# Scandium vacancies in crystals that contain nitrogen: calculated outward shift of the neighbours and maximum shift of a host atom

Calculated with r2SCAN in the unnamed plane-wave code, the outward shift of the neighbours and maximum shift of a host atom of 11 scandium vacancies in crystals that contain nitrogen are collected in the table below.

```
crystal        crystal structure                                                                defect  mean outward shift of neighbours (Å)  max. shift of a host atom (Å)
ScInN2                      R-3m                                          Sc vacancy, cell of 27 atoms                                   0.2                           0.17
Sc8ZrN6                      R-3                            Sc vacancy (6-fold site), cell of 29 atoms                                   0.2                           0.17
Y2Sc3N5                     R-3m                            Sc vacancy (site 2 of 2), cell of 39 atoms                                   0.2                           0.15
Sc6InN7                     C2/m                            Sc vacancy (site 3 of 3), cell of 41 atoms                                   0.2                           0.16
Sc2InN3                    P-3m1  Sc vacancy, +3% biaxial strain in the (0001) plane, cell of 23 atoms                                   0.1                           0.15
Sc3InN4                     R-3m                            Sc vacancy (site 1 of 2), cell of 31 atoms                                   0.1                           0.14
Sc8N5                       R-3m                            Sc vacancy (site 3 of 4), cell of 51 atoms                                   0.1                           0.14
Sc5InN6                     P2/m                            Sc vacancy (site 2 of 3), cell of 23 atoms                                   0.1                           0.13
Sc5GaN6                    P-3m1                            Sc vacancy (site 3 of 3), cell of 47 atoms                                   0.1                           0.12
Sc8Al2GaInN12                P-1                            Sc vacancy (site 1 of 4), cell of 23 atoms                                   0.1                           0.15
ScAlN2                    P4/mmm                                          Sc vacancy, cell of 31 atoms                                   0.0                           0.07
```

As a general tendency, a larger maximum shift of a host atom goes with a larger outward shift of the neighbours in this table.